The data cover 7 crystals of space group Cmmm that contain oxygen. Their band gap, effective hole mass and lattice parameter c were computed in GPAW 26.7.0 at the WC level. Band gaps calculated with WC are usually smaller than measured ones.

| crystal | band gap (eV) | hole mass (mₑ) | c (Å) |
|---|---|---|---|
| TaAlO4 | 1.845 | 1.66 | 2.988 |
| YTaO4 | 2.688 | 2.31 | 3.212 |
| SnSiO4 | 2.138 | 1.35 | 2.958 |
| ZrSiO4 | 1.461 | 1.70 | 2.960 |
| ScTaO4 | 2.537 | 2.09 | 3.111 |
| HfSiO4 | 1.748 | 1.69 | 2.958 |
| TiSiO4 | 1.087 | 1.80 | 2.793 |

Among these crystals, the lattice parameter c is largest for YTaO4 (3.212 Å). It is smallest for TiSiO4 (2.793 Å). In most cases, the crystal with the larger band gap also has the larger lattice parameter c. Some pairs break this pattern. SnSiO4 and ZrSiO4 go against this tendency. SnSiO4 has the larger band gap of the two (2.138 eV against 1.461 eV). Yet its lattice parameter c is smaller (2.958 Å against 2.960 Å). Consider the series TiSiO4 2.793 Å, ZrSiO4 2.960 Å, HfSiO4 2.958 Å. One element moves down its group, but the lattice parameter c shows no steady trend.